Calculations with PBE+D3(BJ) in VASP 6.6.1 yield the volume per atom, effective electron mass and density for 11 crystals that contain cadmium. These values make up the table.

```
crystal      structure  volume per atom (Å³)  electron mass (mₑ)  density (g/cm³)
BeCdHgTe3         P3m1                30.307               0.059            6.436
ZnBe10CdO12         P1                 7.921               0.599            4.017
Ca2CdSnCl8        P4mm                27.294               0.450            3.016
Zn2CdSnO4         Imm2                15.755               0.563            5.611
Ca2CdSnF8         P4mm                15.075               0.787            4.253
CdCl2             Ibam                27.685               0.429            3.665
Mg2CdCl6         P-31m                23.055               0.484            2.991
ZnCdBr2Cl2          Cm                25.212               0.313            4.484
CdPb3O4           P4mm                19.022               0.501            8.708
CdI2         CdI2 type                35.409               0.452            5.725
HfCdCl6             R3                26.784               1.374            3.903
```

The effective electron mass is largest for HfCdCl6 (1.374 mₑ). It is smallest for BeCdHgTe3 (0.059 mₑ). The volume per atom mostly falls as the effective electron mass rises. The tendency does not hold for CdI2 and ZnCdBr2Cl2. Although the effective electron mass is larger for CdI2, at 0.452 mₑ compared with 0.313 mₑ, its volume per atom of 35.409 Å³ is larger than the 25.212 Å³ of ZnCdBr2Cl2.